# Calculated transverse speed of sound, formation energy, density and volume per atom of crystals that contain aluminium

This table gives 10 crystals that contain aluminium and their transverse speed of sound, formation energy, density and volume per atom. All values come from SevenNet-0 calculations run in SevenNet.

```
crystal      structure  transverse speed of sound (km/s)  formation energy (eV/atom)  density (g/cm³)  volume per atom (Å³)
AlRu         CsCl type                             2.713                       −0.69             7.82                13.597
AlAg              R-3m                             1.590                       −0.07             6.60                16.958
BeAl2Ni3         P-3m1                             2.319                       −0.59             5.97                11.081
VMnAlB2           Amm2                             3.311                       −0.61             5.31                 9.664
YSc2AlO6         P-6m2                             3.627                       −3.25             3.99                12.553
Al4BAs5           Imm2                             2.953                       −0.30             3.82                21.421
Al2Ga3InP6        P3m1                             2.829                       −0.45             3.60                21.697
TiAl3       Cu3Au type                             1.717                       −0.47             3.39                15.753
AlHO2             Pnma                             5.767                       −2.35             3.31                 7.516
Al5GaAs3P3        P31m                             3.215                       −0.54             3.26                22.203
```

The transverse speed of sound ranges from 1.590 km/s for AlAg to 5.767 km/s for AlHO2. The table shows a tendency. The higher the formation energy, the lower the transverse speed of sound, in most cases. The tendency does not hold for Al4BAs5 and BeAl2Ni3. The formation energy of Al4BAs5 is higher: −0.30 eV/atom against −0.59 eV/atom. But its transverse speed of sound is higher: 2.953 km/s against 2.319 km/s.

The calculations say nothing about whether every crystal here can be made. Some have so far been described only on paper.